Listed below are 6 crystals of space group P4_2/nmc with their lattice parameter c and maximum zone-centre phonon frequency without LO shift. The values were calculated in CP2K at the PBE level.

```
crystal,c (Å),"max. phonon at Γ, no LO shift (cm⁻¹)"
HfO2,5.199,664.72
ZrO2,5.283,619.12
HfS2,6.403,381.49
ZrS2,6.414,364.00
HfSe2,6.749,228.13
ZrSe2,6.745,223.28
```

Of the crystals in the table, HfO2 had the highest maximum zone-centre phonon frequency without LO shift, at 664.72 cm⁻¹, and ZrSe2 the lowest, at 223.28 cm⁻¹. Where the lattice parameter c was larger, the maximum zone-centre phonon frequency without LO shift was usually lower. One counterexample was HfSe2, whose lattice parameter c of 6.749 Å was larger than that of ZrSe2, at 6.745 Å. Its maximum zone-centre phonon frequency without LO shift, 228.13 cm⁻¹, was nevertheless higher than the 223.28 cm⁻¹ found for ZrSe2. The maximum zone-centre phonon frequency without LO shift decreased at every step down the group in the series HfO2 664.72 cm⁻¹, HfS2 381.49 cm⁻¹, HfSe2 228.13 cm⁻¹.